### Computed band gaps for crystals of four elements

Here we summarize HSE06@PBE calculations in GPAW 26.7.0 of the band gaps for 9 crystals of four elements. Structure relaxation had been done separately, with PBE. The mean atomic mass is included for reference and follows from the formula, not from any calculation.

| crystal | structure | band gap (eV) | mean atomic mass (u) |
|---|---|---|---|
| HfTeH2O6 | R-3 | 4.275 | 40 |
| K4TaSbO6 | P3 | 4.184 | 46 |
| Ca2Li2SbAs | P4mm | 1.397 | 48 |
| Sr3BAsO3 | P6_3/mmc | 2.655 | 50 |
| BaSrZr2O6 | Amm2 | 5.070 | 50 |
| Al3InAs2P2 | Pmm2 | 1.804 | 51 |
| BaZnPF | P4/nmm | 1.175 | 63 |
| ZnCd2Se2S | Cm | 1.627 | 80 |
| Pb6Te3Se2S | C2 | 0.907 | 151 |

The mean atomic mass and the band gap tend to move in opposite directions, so a higher mean atomic mass usually comes with a smaller band gap. The trend does not hold for BaSrZr2O6 and K4TaSbO6. With 50 u against 46 u, BaSrZr2O6 has the higher mean atomic mass, and still its band gap, at 5.070 eV, is larger than that of K4TaSbO6, at 4.184 eV. Of all the crystals listed, BaSrZr2O6 has the largest band gap (5.070 eV) and Pb6Te3Se2S the smallest (0.907 eV).